Crystals that contain nickel: transverse speed of sound and shear modulus from calculations

For 9 crystals that contain nickel we calculated the transverse speed of sound and shear modulus with PBEsol in the unnamed code, and the table collects the results.

| crystal | transverse speed of sound (km/s) | shear modulus (GPa) |
|---|---|---|
| Al2NiRu (P4/mmm) | 3.916 | 109 |
| Ni2Mo (Immm) | 3.284 | 107 |
| MnFeNi5Pd (Immm) | 3.366 | 106 |
| Al3NiCuIr (P4mm) | 3.256 | 92 |
| CoNi2W2Si4 (P3m1) | 2.940 | 76 |
| Ti4NiPt3Ge4 (P-43m) | 2.731 | 70 |
| MnInNiRh (Pmmm) | 2.675 | 69 |
| NiCu2Ru (I4/mmm) | 2.566 | 67 |
| NiPtGe (Pmmn) | 2.001 | 53 |

Of all the crystals here, Al2NiRu has the highest shear modulus, at 109 GPa, and NiPtGe has the lowest, at 53 GPa. In general, a higher transverse speed of sound comes with a higher shear modulus in this table, with some exceptions. Not every pair fits. For MnFeNi5Pd the transverse speed of sound is 3.366 km/s and for Ni2Mo it is 3.284 km/s, so MnFeNi5Pd is ahead there. Its shear modulus, however, is lower: 106 GPa for MnFeNi5Pd, 107 GPa for Ni2Mo.